We consider 10 single layers. Their density of states near the Fermi level and work function were calculated at the r2SCAN level with VASP and are listed in the table. The crystal structures had been relaxed with PBE before these calculations.

| crystal | DOS within 0.2 eV of the Fermi level (states/eV per atom) | work function (eV) |
|---|---|---|
| ReMoSe4 | 0.46 | 4.48 |
| ReMoTe4 | 0.33 | 4.53 |
| ReMoS4 | 0.52 | 4.63 |
| Au2Te2S | 0.58 | 4.90 |
| SnTeS | 0.20 | 5.32 |
| ZrTiWS6 | 0.59 | 5.59 |
| NbSn3S8 | 0.35 | 5.98 |
| NbWMoS6 | 0.32 | 5.99 |
| TiNbWS6 | 0.44 | 6.05 |
| ZrTiVS6 | 0.34 | 6.13 |

Of all entries, ZrTiWS6 shows the highest density of states near the Fermi level and SnTeS the lowest, at 0.59 states/eV per atom and 0.20 states/eV per atom respectively. The data give no clear sign that the density of states near the Fermi level depends on the work function.